Below are 8 crystals that contain silver. Their degree of spin polarisation near the Fermi level, density of states near the Fermi level and maximum atomic spin moment come from calculations with PBEsol, run in VASP.

```
crystal             degree of spin polarisation (%)  DOS within 0.2 eV of the Fermi level (states/eV per atom)  max. spin moment of an atom (μB)
PrScZnAg (P4mm)                               70.73                                                        2.6                               2.1
CoCu2Ag2 (R3m)                                52.41                                                        0.6                               1.7
SmAgO2 (P6_3/mmc)                            100.00                                                        1.3                               5.0
Co2CuAg (P-6m2)                               70.06                                                        1.1                               1.6
Mn2Ag2SbAs (P4mm)                              5.21                                                        0.4                               3.6
Co2CuAg (Cm)                                  63.68                                                        0.9                               1.6
Mn2GaAgTe4 (I-42m)                            12.57                                                        0.2                               4.2
Al4CoNi2Ag (Pmmm)                             12.19                                                        0.5                               0.4
```

Compare the columns for degree of spin polarisation near the Fermi level and density of states near the Fermi level. Where the degree of spin polarisation near the Fermi level is higher, the density of states near the Fermi level is mostly higher too. The tendency does not hold everywhere. Take SmAgO2 and PrScZnAg. The degree of spin polarisation near the Fermi level of SmAgO2 is 100.00 % and that of PrScZnAg is 70.73 %, so SmAgO2 has the higher degree of spin polarisation near the Fermi level. Even so, the density of states near the Fermi level of SmAgO2 is lower than that of PrScZnAg, 1.3 states/eV per atom compared with 2.6 states/eV per atom. The degree of spin polarisation near the Fermi level alone does not fix the density of states near the Fermi level. PrScZnAg and Co2CuAg (P-6m2) have a similar degree of spin polarisation near the Fermi level, 70.73 % and 70.06 %, and still a clearly different density of states near the Fermi level, 2.6 states/eV per atom and 1.1 states/eV per atom. The density of states near the Fermi level is highest for PrScZnAg (2.6 states/eV per atom) and lowest for Mn2GaAgTe4 (0.2 states/eV per atom).